PBEsol calculations in GPAW supplied the electron affinity and minimum direct gap of the 10 films that contain antimony in the following table.

<table>
<tr><th>crystal</th><th>crystal structure</th><th>film</th><th>electron affinity (eV)</th><th>minimum direct gap (eV)</th></tr>
<tr><td>Ca4Sb2Se(11-20)</td><td>P-6m2</td><td>5.0 Å</td><td>2.4</td><td>0.794</td></tr>
<tr><td>AlGaSbAs(11-20)</td><td>R3m</td><td>4.2 Å</td><td>3.8</td><td>1.522</td></tr>
<tr><td>GaInBiSb(11-20)</td><td>R3m</td><td>9.1 Å</td><td>3.9</td><td>0.554</td></tr>
<tr><td>InAlSb2(110)</td><td>I-42d</td><td>9.0 Å</td><td>4.0</td><td>1.170</td></tr>
<tr><td>Ga5Sb4As(100)</td><td>I-4</td><td>9.5 Å</td><td>4.1</td><td>0.926</td></tr>
<tr><td>Sn2SbBr(11-20)</td><td>P-6m2</td><td>4.3 Å</td><td>4.2</td><td>0.298</td></tr>
<tr><td>MgGeSb2(11-20)</td><td>P3m1</td><td>4.4 Å</td><td>4.3</td><td>0.963</td></tr>
<tr><td>Al2CdSnSb4(010)</td><td>Cm</td><td>11.2 Å</td><td>4.4</td><td>0.420</td></tr>
<tr><td>CoSbO4(110)</td><td>Imma</td><td>4.2 Å</td><td>5.2</td><td>0.486</td></tr>
<tr><td>CaSb2O6(11-20)</td><td>P-31m</td><td>5.3 Å</td><td>5.4</td><td>1.872</td></tr>
</table>

Ordering the crystals by electron affinity does not bring the minimum direct gap into any recognisable order.